Here are 7 crystals of space group Ccc2 with their lattice parameters a. None of these numbers were measured. They come from PBE calculations run in VASP 6.6.1. The mean atomic mass is not a calculated result. It follows directly from each formula.

| crystal | a (Å) | mean atomic mass (u) |
|---|---|---|
| Co2Ir2P | 6.76 | 107 |
| Zn2AuSn2 | 6.08 | 113 |
| Li2Si2O5 | 5.88 | 17 |
| Zn2Ga2Au | 5.20 | 93 |
| Co2Cu2Si | 6.65 | 55 |
| Na2Si2O5 | 6.48 | 20 |
| Zn2AuGe2 | 5.03 | 95 |

At the top for lattice parameter a stands Co2Ir2P, with 6.76 Å. At the bottom stands Zn2AuGe2, with 5.03 Å. The mean atomic mass and the lattice parameter a show no clear link in this table.